**Results for platinum vacancies: defect formation energy, maximum shift of a host atom and density of states near the Fermi level**

Each row is one of 15 platinum vacancies. The columns hold the defect formation energy, maximum shift of a host atom and density of states near the Fermi level. We calculated them in the unnamed plane-wave code with PBEsol.

```
crystal       crystal structure                                                                               defect  defect formation energy (eV)  max. shift of a host atom (Å)  DOS within 0.4 eV of the Fermi level (states/eV per atom)
FeNi6Pt                   Fm-3m                                                         Pt vacancy, cell of 31 atoms                         2.384                          0.055                                                       1.17
CoNiPt2                    Cmmm                                           Pt vacancy (site 1 of 2), cell of 31 atoms                         2.186                          0.067                                                       1.34
MnPt8                    I4/mmm                                Pt vacancy (next to 2 Mn and 10 Pt), cell of 26 atoms                         1.000                          0.080                                                       1.12
Fe12PdPt3                I4/mmm                                           Pt vacancy (site 1 of 2), cell of 31 atoms                         2.936                          0.082                                                       1.17
FeNi2Pt                    Cmmm                                                         Pt vacancy, cell of 31 atoms                         2.186                          0.096                                                       1.03
Sc2MnPt9                 P4/mmm                                           Pt vacancy (site 4 of 4), cell of 23 atoms                         1.850                          0.100                                                       0.68
AgPt3                      Cmmm  Pt vacancy (site 1 of 2), +0.5% biaxial strain in the (110) plane, cell of 31 atoms                         1.202                          0.108                                                       0.89
HfPtSi2                  Pmn2_1                                                         Pt vacancy, cell of 31 atoms                         2.148                          0.119                                                       0.35
Ga7Pt3                    Im-3m                                                         Pt vacancy, cell of 39 atoms                         2.425                          0.146                                                       0.23
Zn3Al2Pt3                    Pm                                           Pt vacancy (site 2 of 3), cell of 31 atoms                         1.699                          0.173                                                       0.28
NbPt2Si3                 Pmc2_1                                          Pt vacancy (10-fold site), cell of 23 atoms                         2.541                          0.192                                                       0.36
YGa3Pt                    I-4m2                                                         Pt vacancy, cell of 24 atoms                         1.916                          0.223                                                       0.40
NiPd2PtSi4                   Pm                                           Pt vacancy (site 1 of 2), cell of 31 atoms                         2.463                          0.277                                                       0.30
Ti3Pd3Pt2Si8                 Pm                                          Pt vacancy (11-fold site), cell of 31 atoms                         2.392                          0.318                                                       0.51
PdPt7Si7Ge                   Pm                                           Pt vacancy (site 1 of 7), cell of 31 atoms                         2.077                          0.364                                                       0.26
```

Crystals with a larger maximum shift of a host atom tend to have a lower density of states near the Fermi level. Take the Pt vacancy in Ti3Pd3Pt2Si8 and the Pt vacancy in Ga7Pt3. The maximum shift of a host atom of the Pt vacancy in Ti3Pd3Pt2Si8 is larger, 0.318 Å against 0.146 Å. But its density of states near the Fermi level is higher, 0.51 states/eV per atom against 0.23 states/eV per atom. The Pt vacancy in PdPt7Si7Ge has the largest maximum shift of a host atom in the table, at 0.364 Å. The Pt vacancy in FeNi6Pt has the smallest maximum shift of a host atom, at 0.055 Å. The mean maximum shift of a host atom is 0.254 Å for the 5 crystals that contain silicon. It is 0.113 Å for all the others.